**Calculated minimum direct gap, ionisation energy and electron affinity of films that contain antimony**

The values below are minimum direct gap, ionisation energy and electron affinity of 14 films that contain antimony, computed with HSE06 as implemented in VASP. Before these calculations, all structures had been relaxed with PBE.

\begin{tabular}{lrrrrr}
\hline
crystal & crystal structure & film & minimum direct gap (eV) & ionisation energy (eV) & electron affinity (eV) \\
\hline
PbSb2O6(11-20) & P-31m & 8.1 Å & 3.49 & 8.12 & 4.63 \\
AlInSbAs(11-20) & R3m & 6.6 Å & 1.09 & 5.35 & 4.45 \\
AlGaSbAs(11-20) & P3m1 & 6.3 Å & 1.58 & 5.49 & 4.31 \\
Al4SbAs3(11-20) & R3m & 10.4 Å & 1.54 & 5.46 & 4.29 \\
BiSbSe3(100) & Pnma & 17.4 Å & 1.62 & 5.74 & 4.27 \\
TlSbTe2(11-20) & R-3m & 11.2 Å & 0.55 & 4.58 & 4.24 \\
Al2Ga2SbAs3(11-20) & R3m & 10.4 Å & 1.43 & 5.36 & 4.05 \\
SrSb2O6(11-20) & P-31m & 5.4 Å & 3.86 & 7.81 & 3.95 \\
AlGa2SbP2(11-20) & P3m1 & 8.1 Å & 1.95 & 5.47 & 3.85 \\
Ga3SbAs2(11-20) & P3m1 & 8.4 Å & 1.60 & 5.21 & 3.72 \\
Ga3Sb2As(100) & Imm2 & 8.6 Å & 1.59 & 5.07 & 3.70 \\
AlIn2Sb3(100) & I-4m2 & 9.2 Å & 1.41 & 5.03 & 3.62 \\
GaAlSb2(11-20) & R3m & 4.4 Å & 2.01 & 5.41 & 3.58 \\
LuY2Ni3Sb3(11-20) & P3m1 & 9.0 Å & 0.48 & 3.70 & 3.22 \\
\hline
\end{tabular}

Of all entries, SrSb2O6(11-20) has the largest minimum direct gap, 3.86 eV, and LuY2Ni3Sb3(11-20) the smallest, 0.48 eV. Crystals with a larger minimum direct gap mostly have a higher ionisation energy as well, though not without exception. The tendency does not hold for Ga3SbAs2(11-20) and Al4SbAs3(11-20). With 1.60 eV against 1.54 eV, Ga3SbAs2(11-20) leads in minimum direct gap, while its ionisation energy of 5.21 eV is lower than the 5.46 eV of Al4SbAs3(11-20).